## Crystals that contain barium: band gaps

For 7 crystals that contain barium I ran PBEsol+D3 calculations in SIESTA. The table gives the resulting band gaps. I relaxed all crystal structures with HSE06 before these calculations. The mean atomic mass column comes straight from the formula.

| crystal | mean atomic mass (u) | band gap (eV) |
|---|---|---|
| BaSr3O8 (Immm) | 44.02 | 2.491 |
| BaSiF6 (R-3m) | 34.93 | 7.473 |
| BaO2 (I4/mmm) | 56.44 | 2.000 |
| BaSnF6 (R-3m) | 46.25 | 4.891 |
| Ba3SrO8 (Immm) | 52.30 | 2.160 |
| BaSrO4 (Cmmm) | 48.16 | 2.324 |
| BaGeF6 (R-3m) | 40.49 | 5.788 |

The band gap ranges from 2.000 eV for BaO2 to 7.473 eV for BaSiF6. Where the band gap is larger, the mean atomic mass is mostly lower. BaSnF6 and BaSr3O8 go against this. BaSnF6 has the larger band gap (4.891 eV against 2.491 eV), yet its mean atomic mass is higher: 46.25 u against 44.02 u.